**Crystals that contain phosphorus: transverse speed of sound, Poisson's ratio, shear modulus and mean nearest-neighbour distance**

We start from a table of 9 crystals that contain phosphorus. For each one it gives the transverse speed of sound, Poisson's ratio, shear modulus and mean nearest-neighbour distance, as calculated with r2SCAN+rVV10 in the unnamed plane-wave code.

```
crystal         structure  transverse speed of sound (km/s)  Poisson's ratio  shear modulus (GPa)  mean nearest-neighbour distance (Å)
Al3In3Bi3AsP2          Cm                              2.17            0.289                26.86                                2.518
Al3In3Bi3As2P          Cm                              2.13            0.288                26.30                                2.534
In2SbP               P3m1                              2.17            0.302                24.94                                2.624
MgSiAsP        I2_12_12_1                              3.38            0.298                34.19                                2.354
In6SbAs2P3           P31m                              2.35            0.296                29.08                                2.591
Al3As2P              P3m1                              3.76            0.261                46.70                                2.409
MgSiP2              I-42d                              4.01            0.301                36.88                                2.322
Ba3BPO3          P6_3/mmc                              2.56            0.247                30.93                                2.138
AlInBiP               R3m                              2.22            0.289                27.42                                2.504
```

The largest mean nearest-neighbour distance in the table is that of In2SbP, at 2.624 Å. At the other end stands Ba3BPO3, with 2.138 Å. Crystals with a larger mean nearest-neighbour distance mostly have a lower shear modulus. Not every pair follows this. Although Al3As2P has a larger mean nearest-neighbour distance than Ba3BPO3 (2.409 Å against 2.138 Å), its shear modulus is higher (46.70 GPa against 30.93 GPa).

Keep in mind that these calculations cannot show whether every crystal listed can actually be made, and some are known only on paper.